Calculated shear modulus, longitudinal speed of sound and transverse speed of sound of crystals of space group P4/nmm

Listed below are shear modulus, longitudinal speed of sound and transverse speed of sound for 11 crystals of space group P4/nmm. None of the values is measured, since all come from PBEsol calculations in the unnamed code.

```
crystal  shear modulus (GPa)  longitudinal speed of sound (km/s)  transverse speed of sound (km/s)
NbWC                     158                                 6.4                              3.57
TaSN                      76                                 5.7                              2.76
ScInN2                   122                                 7.4                              4.31
Ta2Ni3                    87                                 5.1                              2.55
CoNiPt4                  106                                 4.7                              2.41
ThNCl                     47                                 4.3                              2.37
ThSb2                     32                                 3.7                              1.87
ZrCoBC                   134                                 7.8                              4.40
HfTaN                     85                                 4.8                              2.41
HfNbN                    112                                 5.7                              3.13
NaMgAs                    21                                 4.6                              2.65
```

At 158 GPa, the shear modulus of NbWC is the highest in the set. At 21 GPa, that of NaMgAs is the lowest. The data show a tendency for the longitudinal speed of sound and the shear modulus to move together. A crystal with a higher longitudinal speed of sound mostly has a higher shear modulus. The trend does not hold for TaSN relative to CoNiPt4. The longitudinal speed of sound is higher for TaSN (5.7 km/s) than for CoNiPt4 (4.7 km/s). The shear modulus of TaSN (76 GPa) is nonetheless lower than that of CoNiPt4 (106 GPa).